**Band gap, surface energy and ionisation energy of films that contain oxygen**

The band gap, surface energy and ionisation energy given below for 9 films that contain oxygen were obtained from PBE calculations performed with VASP 6.6.1.

```
crystal	crystal structure	film	band gap (eV)	surface energy (J/m²)	ionisation energy (eV)
CO2(001)	P4_12_12	9.9 Å	5.55	-0.67	9.199
Na4IrO4(001)	I4/m	7.1 Å	0.25	0.42	3.634
CdSn2O3(100)	C2/m	4.6 Å	0.98	0.59	4.381
Cu2O(111)	Pn-3m	12.5 Å	0.43	0.76	4.791
BaSrZr2O6(100)	I-42m	5.9 Å	3.55	0.86	4.957
ZrO2(100)	P4_2/mnm	4.9 Å	4.25	0.97	7.583
MgZnCdO3(11-20)	P3m1	7.9 Å	0.90	1.27	5.149
ScAlO3(11-20)	R-3	10.2 Å	3.51	1.40	6.361
MgO(110)	rock salt	4.5 Å	1.22	2.29	4.449
```

Across the table, the band gap is largest for CO2(001) (5.55 eV) and smallest for Na4IrO4(001) (0.25 eV). The ionisation energy and the band gap are positively correlated in this set, in that a higher ionisation energy usually goes together with a larger band gap. Cu2O(111) and CdSn2O3(100) provide a counterexample. The ionisation energy of Cu2O(111) is higher (4.791 eV against 4.381 eV), but the band gap of Cu2O(111) is smaller (0.43 eV against 0.98 eV). Another such case involves MgZnCdO3(11-20) and MgO(110). Here MgZnCdO3(11-20) has the higher ionisation energy (5.149 eV versus 4.449 eV), whereas its band gap (0.90 eV) is smaller than that of MgO(110) (1.22 eV).